### Computed bulk modulus and elastic constant C11 for crystals of two elements

Runs in GPAW 26.7.0 with WC gave the bulk modulus and elastic constant C11 of the 15 crystals of two elements listed in the table.

| crystal | structure | bulk modulus (GPa) | C11 (GPa) |
|---|---|---|---|
| ZnO | rock salt | 189.91 | 261.60 |
| AlP | wurtzite | 87.24 | 152.36 |
| InAs | zinc blende | 57.03 | 79.45 |
| WO3 | ReO3 type | 244.74 | 642.12 |
| Be2C | antifluorite | 203.76 | 570.36 |
| ZrZn3 | Cu3Au type | 108.90 | 145.25 |
| YZn | CsCl type | 67.58 | 97.91 |
| LaZn | CsCl type | 53.78 | 74.20 |
| CdTe | wurtzite | 41.88 | 61.45 |
| NbAs | I4_1md | 176.33 | 289.25 |
| LiI | rock salt | 23.42 | 44.53 |
| ZnTe | zinc blende | 51.16 | 72.18 |
| GaN | rock salt | 251.47 | 418.24 |
| AlAs | wurtzite | 72.63 | 128.63 |
| CeS | rock salt | 97.31 | 261.91 |

The highest elastic constant C11 in the table was found for WO3, at 642.12 GPa. The lowest elastic constant C11 was that of LiI, at 44.53 GPa. Crystals with a higher elastic constant C11 mostly had a higher bulk modulus as well. Against this tendency, the bulk modulus of AlP (87.24 GPa) was lower than that of ZrZn3 (108.90 GPa), even though AlP had the higher elastic constant C11 (152.36 GPa against 145.25 GPa).